Minimum direct gaps of crystals that contain magnesium

We calculate the minimum direct gaps of 13 crystals that contain magnesium. We use SCAN and run the calculations in VASP 6.6.1. The table below shows the results. The crystal structures come from an earlier relaxation with PBEsol. The formula fixes the mean atomic mass. The calculations do not produce it.

```
crystal       structure  minimum direct gap (eV)  mean atomic mass (u)
Mg3B2O6            Pnnm                    6.449                    17
MgZnAl4O8         F-43m                    5.156                    23
Mg4ZnO5            C2/m                    4.655                    24
Mg2CrMoO8          Amm2                    2.836                    27
MgGeO3              R32                    3.682                    29
MgZnO2            P-4m2                    2.434                    30
MgZnAl4S8         F-43m                    2.974                    32
MgZn3O4              Cm                    1.736                    36
Mg3Zn4CdO8           Pm                    1.310                    36
MgTaNbO6         P4_2nm                    2.942                    44
LaMg2TaO6          C2/m                    3.753                    46
MgCdCu4Sn2S8      P-42m                    0.410                    55
MgZnCd2Te4       P222_1                    1.578                   103
```

Mg3B2O6 has the largest minimum direct gap in the table, at 6.449 eV. MgCdCu4Sn2S8 has the smallest, at 0.410 eV. The mean atomic mass and the minimum direct gap tend to move in opposite directions. A higher mean atomic mass usually goes with a smaller minimum direct gap. An exception is LaMg2TaO6 against MgZnO2. Its mean atomic mass is higher (46 u against 30 u), yet its minimum direct gap is larger (3.753 eV against 2.434 eV). Group the crystals. Those that contain cadmium (3 of them) average 1.099 eV in minimum direct gap. The remaining ones average 3.662 eV.